The surface energy, band gap and maximum atomic spin moment in the following table were computed in VASP with PBE, for 6 films with (11-20) faces.

| crystal | crystal structure | film | surface energy (J/m²) | band gap (eV) | max. spin moment of an atom (μB) |
|---|---|---|---|---|---|
| MnZnSO(11-20) | P3m1 | 5.5 Å | 0.4 | 0.658 | 4.4 |
| MnCdS2(11-20) | R3m | 6.1 Å | 0.4 | 0.326 | 4.3 |
| FeNi4Pt2(11-20) | R-3m | 4.0 Å | 1.9 | 0.000 | 3.1 |
| FeCo(11-20) | WC type | 8.7 Å | 1.9 | 0.000 | 2.9 |
| TiIn(11-20) | WC type | 7.7 Å | 1.0 | 0.000 | 0.8 |
| Ni(11-20) | hcp | 6.2 Å | 2.2 | 0.000 | 0.7 |

Crystals with a larger band gap mostly have a lower surface energy.